**Debye temperature and formation energy in crystals of four elements, calculated values**

Listed below are 16 crystals of four elements with their Debye temperature and formation energy, all calculated in SevenNet 0.13.0 with SevenNet-l3i5.

```
crystal             elastic Debye temperature (K)  formation energy (eV/atom)
FeCoNi3Pd3 (P-4m2)                            343                      0.0149
AlAg2BSe4 (I-4)                               208                     −0.3541
V4Co4Si3Ge (P-43m)                            358                     −0.3963
EuAl9NiPd (P-6m2)                             304                     −0.4198
ZnPb5Se2S4 (C2/m)                             157                     −0.5053
ZrMo3CN3 (P3m1)                               541                     −0.5484
Al4CoNi2Ir (Pmmm)                             387                     −0.7254
Hf2NbMoN4 (I-4m2)                             374                     −1.2089
Cd2GeSnO6 (R3)                                456                     −1.3604
Na2ZnGeO4 (C2/m)                              516                     −1.6152
Mg2ZnCdO4 (R3m)                               517                     −1.9005
Sc4SeS2O3 (C2)                                390                     −2.4588
Mg3AlInO6 (R3m)                               540                     −2.4955
Sc2ZrSiO7 (Cm)                                449                     −3.2275
Y2ScAlO6 (R-3)                                546                     −3.3570
CaHfO2F2 (R3m)                                433                     −3.6025
```

At 0.0149 eV/atom, the formation energy of FeCoNi3Pd3 is the highest in the table. That of CaHfO2F2, at −3.6025 eV/atom, is the lowest. In most cases, a crystal with a higher Debye temperature has a lower formation energy. One exception is ZrMo3CN3. It has a higher Debye temperature than Sc4SeS2O3, 541 K against 390 K, but a higher formation energy, −0.5484 eV/atom against −2.4588 eV/atom. Mg2ZnCdO4 and CaHfO2F2 form a further exception: Mg2ZnCdO4 has the higher Debye temperature (517 K against 433 K), yet its formation energy is higher than that of CaHfO2F2 (−1.9005 eV/atom against −3.6025 eV/atom). For Al4CoNi2Ir and Sc4SeS2O3, the Debye temperature is close, at 387 K and 390 K. The formation energy, at −0.7254 eV/atom and −2.4588 eV/atom, is not. Averaged over the 8 crystals that contain oxygen, the formation energy is −2.5022 eV/atom, against −0.5179 eV/atom for the rest.